A comparison of effective hole mass, band gap and effective electron mass across crystals of four elements

Using PBEsol in Quantum ESPRESSO, I worked out the effective hole mass, band gap and effective electron mass for 11 crystals of four elements, and these calculated values make up the table below.

```
crystal	structure	hole mass (mₑ)	band gap (eV)	electron mass (mₑ)
Cs2LiGaCl6	R-3m	1.604	3.067	0.77
Sr2ZrHfO6	R3m	1.302	3.653	0.64
Zr2HfSnO8	P-1	1.830	2.625	0.55
CsRbGe2I6	Pm	0.724	2.050	0.52
TaPb2BiO6	Amm2	0.591	1.451	0.52
Li2CdSiO4	C2/m	1.263	2.304	0.44
Zr3HfPb4O12	I4mm	0.563	2.147	0.32
Cs2AgBiBr6	Fm-3m	0.348	1.097	0.28
Al3Ga2Sb2As3	Cm	0.150	0.821	0.25
NaAgIBr	R3m	0.783	1.829	0.23
Na2Mg2CS	P4mm	0.937	0.667	0.17
```

Crystals whose effective electron mass is larger mostly turn out to have a larger band gap as well. One exception concerns TaPb2BiO6 and Zr3HfPb4O12. The effective electron mass is larger for TaPb2BiO6 (0.52 mₑ) than for Zr3HfPb4O12 (0.32 mₑ), while the band gap of TaPb2BiO6, at 1.451 eV, is smaller than that of Zr3HfPb4O12, at 2.147 eV. Likewise, Cs2AgBiBr6 has a larger effective electron mass than NaAgIBr (0.28 mₑ and 0.23 mₑ respectively), but the band gap of Cs2AgBiBr6 is smaller, with 1.097 eV against 1.829 eV. The effective electron mass ranges from 0.17 mₑ for Na2Mg2CS up to 0.77 mₑ for Cs2LiGaCl6.